## Mean nearest-neighbour distance and band gap of films that contain bismuth

The table below lists the mean nearest-neighbour distance and band gap of 19 films that contain bismuth, all calculated with r2SCAN in VASP 6.6.1.

```
crystal           crystal structure    film  mean nearest-neighbour distance (Å)  band gap (eV)
NbVBi2O8(100)                 I-4m2   3.7 Å                                1.855          3.689
BiPO4(001)                     Cmcm   3.6 Å                                1.648          3.552
Ba2TaBiO6(010)                 C2/m  12.2 Å                                2.128          2.885
Bi2O3(100)                   P2_1/c  10.8 Å                                2.156          2.830
KBiS2(11-20)                   R-3m   4.2 Å                                2.677          2.724
BiSI(010)                      Pnma   8.3 Å                                2.682          2.407
BiSeI(010)                     Pnma   6.3 Å                                2.783          1.646
NbSi2BiO8(100)                I-4m2   3.4 Å                                1.706          1.478
Bi2TeO2(101)                 I4/mmm   7.6 Å                                2.343          1.156
Al3BiSbAs(11-20)               P3m1   8.6 Å                                2.567          0.996
Ca2AuBi(110)                Heusler  10.6 Å                                3.137          0.305
In2Ni3Bi2(001)                 C2/m  15.4 Å                                2.609          0.000
LaBi(001)                 rock salt  13.1 Å                                3.285          0.000
AgPtBi2(10-10)                P-3m1   7.7 Å                                2.791          0.000
GaNiIrBi(100)                Pmn2_1   5.9 Å                                2.501          0.000
LuBi(001)                 rock salt  12.3 Å                                3.065          0.000
NaBi(110)                    P4/mmm   9.6 Å                                3.261          0.000
Ba2Bi(100)                   I4/mmm  10.4 Å                                3.558          0.000
Ni2BiAs(11-20)                P-6m2   7.6 Å                                2.415          0.000
```

Across the table, the mean nearest-neighbour distance ranges from 1.648 Å for BiPO4(001) to 3.558 Å for Ba2Bi(100). In most cases, a larger band gap goes together with a smaller mean nearest-neighbour distance. Compared with Ni2BiAs(11-20), BiSeI(010) has a larger band gap (1.646 eV vs. 0.000 eV) and still a larger mean nearest-neighbour distance (2.783 Å vs. 2.415 Å), contrary to the trend.